Below are 19 crystals of space group C2. The band gaps in the table come from LDA calculations run in GPAW. These runs start from structures that had already been relaxed with PBE. The mean atomic mass is not a calculated result. It follows directly from the chemical formula.

```
crystal      mean atomic mass (u)  band gap (eV)
Ta2NbSi3Ge3                 84.11            0.0
Ga2Ag2SeS3                  66.29            0.5
CsCrP2Se7                   72.70            0.5
Y2TaNbO8                    48.30            3.5
CoCu2SnTe4                 101.89            0.0
Si3GeO8                     23.74            4.5
ZrSnSe2S2                   72.00            0.9
Li6TaNbO16                  23.81            2.1
HfTi2O6                     41.14            3.6
K6TaNbO16                   31.85            2.8
Hf2Nb4C5                    71.70            0.0
Hf2GeO6                     58.40            4.1
Li4AlGa3O8                  24.49            3.4
TiSiO4                      23.32            3.5
Si3SnO8                     27.58            3.3
Li4Al3GaO8                  19.15            4.0
CsGeI2Br                   107.85            1.5
Si2GeO6                     24.98            4.4
GePb2O6                     64.78            0.2
```

A close match in mean atomic mass does not mean a close band gap. Si3GeO8 and Li6TaNbO16 have 23.74 u and 23.81 u, but 4.5 eV and 2.1 eV. There is a tendency for the band gap to be smaller where the mean atomic mass is higher. Hf2GeO6 has a higher mean atomic mass than Li6TaNbO16 (58.40 u vs. 23.81 u), yet the band gap of Hf2GeO6 is larger: 4.1 eV vs. 2.1 eV.